# Table of minimum direct gap and surface energy for films with (110) faces

This table lists minimum direct gap and surface energy for 12 films with (110) faces. All values were calculated with WC in SIESTA 5.4.2.

```
crystal,crystal structure,film,minimum direct gap (eV),surface energy (J/m²)
Sr2SnO4(110),Cmce,13.0 Å,2.24,1.2
SrTe(110),rock salt,9.5 Å,2.13,0.7
LiZnP(110),half-Heusler,10.2 Å,1.40,0.8
GaCuSe2(110),I-42d,5.9 Å,0.91,0.4
SnS(110),Pnma,3.8 Å,1.01,0.4
ZnF2(110),rutile,10.0 Å,3.40,0.6
TlCuSe2(110),I-42d,6.2 Å,0.32,0.4
CdS(110),zinc blende,16.5 Å,1.52,0.5
CuInS2(110),I-42d,3.9 Å,1.34,0.5
GaAs(110),zinc blende,8.0 Å,1.34,0.7
InBi(110),zinc blende,9.7 Å,0.25,0.3
NbBO4(110),I4_1/amd,6.5 Å,2.72,1.6
```

Where the surface energy is higher, the minimum direct gap is usually larger too. Compare LiZnP(110) with ZnF2(110). The surface energy of LiZnP(110), 0.8 J/m², is higher than the 0.6 J/m² of ZnF2(110). The minimum direct gap of LiZnP(110), 1.40 eV, is smaller than the 3.40 eV of ZnF2(110). This goes against the tendency. The surface energy ranges from 0.3 J/m² for InBi(110) to 1.6 J/m² for NbBO4(110).